Formation energy and degree of spin polarisation near the Fermi level of crystals of three elements

Below are calculated formation energy and degree of spin polarisation near the Fermi level for 16 crystals of three elements. Method: LDA, program: VASP 6.6.1. The mean atomic mass is simply taken from each formula and isn't part of the calculated results.

| crystal | mean atomic mass (u) | formation energy (eV/atom) | degree of spin polarisation (%) |
|---|---|---|---|
| La2ScCr (Pmm2) | 94 | 0.5825 | 16 |
| Cr2AlBi (P2_1) | 85 | 0.5158 | 28 |
| Mn3Re3Sn2 (Pm) | 120 | 0.2654 | 18 |
| Co3Au3Sn2 (R3m) | 126 | 0.1361 | 49 |
| Fe5Co3Ni2 (P4/mmm) | 57 | 0.0814 | 65 |
| Co4Ni2Ir (Cm) | 78 | 0.0366 | 26 |
| ScTa2Fe (P4/mmm) | 116 | 0.0277 | 1 |
| MnFeCo6 (P4/mmm) | 58 | -0.0024 | 27 |
| FeNi2Pt (Pmmm) | 92 | -0.0554 | 41 |
| AlCo6Mo (P4/mmm) | 60 | -0.2243 | 10 |
| AlCo6W (P4/mmm) | 71 | -0.2420 | 16 |
| NbAlCo6 (P4/mmm) | 59 | -0.2651 | 20 |
| AlFe2Mo (Heusler) | 59 | -0.3029 | 65 |
| Co3RuSi4 (R3) | 49 | -0.7049 | 8 |
| Al2CoPt (Heusler) | 77 | -0.8062 | 28 |
| TiVO3 (R3c) | 29 | -3.0170 | 54 |

Within this table, knowing the degree of spin polarisation near the Fermi level doesn't help much in guessing the mean atomic mass. For the 3 crystals that contain nickel, the degree of spin polarisation near the Fermi level averages 44 %. The others average 26 %.